## Worked example: the change in volume per atom and distance to the site's neighbours of point defects in crystals that contain iron

The following table gives calculated values for the change in volume per atom and distance to the site's neighbours of 17 point defects in crystals that contain iron. The calculations were carried out in MACE with MACE-MPA-0.

| crystal | crystal structure | defect | change in volume (%) | mean distance to neighbours (Å) |
|---|---|---|---|---|
| FeNiPt | P3m1 | 25% Cu | −2.83 | 2.660 |
| RbFe2Bi2 | I4/mmm | 10% Sb | −0.86 | 2.690 |
| CdFeO2 | R-3m | 7.14% N | −0.36 | 2.257 |
| FeNi2 | I4/mmm | Cr-doped, cell of 27 atoms | −0.23 | 2.508 |
| SrFeCO2 | P4/mmm | Ni-doped, cell of 30 atoms | −0.16 | 2.011 |
| InFeNi6 | P4/mmm | 16.7% Co | 0.02 | 2.634 |
| Fe3Ge | Cu3Au type | 25% As | 0.11 | 2.596 |
| Fe11Si5 | Pm-3m | Ni-doped, cell of 32 atoms | 0.13 | 2.441 |
| FeBO3 | R-3c | Zn-doped, cell of 40 atoms | 0.31 | 2.133 |
| MnFePt6 | P4/mmm | 4.17% Ag | 0.37 | 2.804 |
| Fe3Ni3Pt2 | P-4m2 | 8.33% Ga | 0.42 | 2.654 |
| AlFeCu3Pd3 | P-4m2 | 8.33% Ga | 0.60 | 2.683 |
| FeCoNiPt | Pmmm | 25% Au, −1% biaxial strain in the (001) plane | 0.65 | 2.627 |
| Fe3Ni5PdPt3 | Pmmm | 20% Cu | 0.76 | 2.612 |
| InFeCo2 | Heusler | Pt-doped, cell of 32 atoms | 1.49 | 2.676 |
| FeCoSi4 | R-3m | Zn-doped, cell of 24 atoms | 2.58 | 2.503 |
| KFeSe2 | C2/c | Cd-doped, cell of 32 atoms | 5.00 | 2.651 |

Knowing the distance to the site's neighbours of a crystal in this table does not allow a reliable guess at its change in volume per atom. Compare FeCoNiPt with 25% Au with Cd-doped KFeSe2. With a distance to the site's neighbours of 2.627 Å and 2.651 Å respectively, they are very close in this respect, whereas the change in volume per atom is 0.65 % for FeCoNiPt with 25% Au and 5.00 % for Cd-doped KFeSe2. Among these crystals, the change in volume per atom is largest for Cd-doped KFeSe2 and smallest for FeNiPt with 25% Cu, with values of 5.00 % and −2.83 % respectively.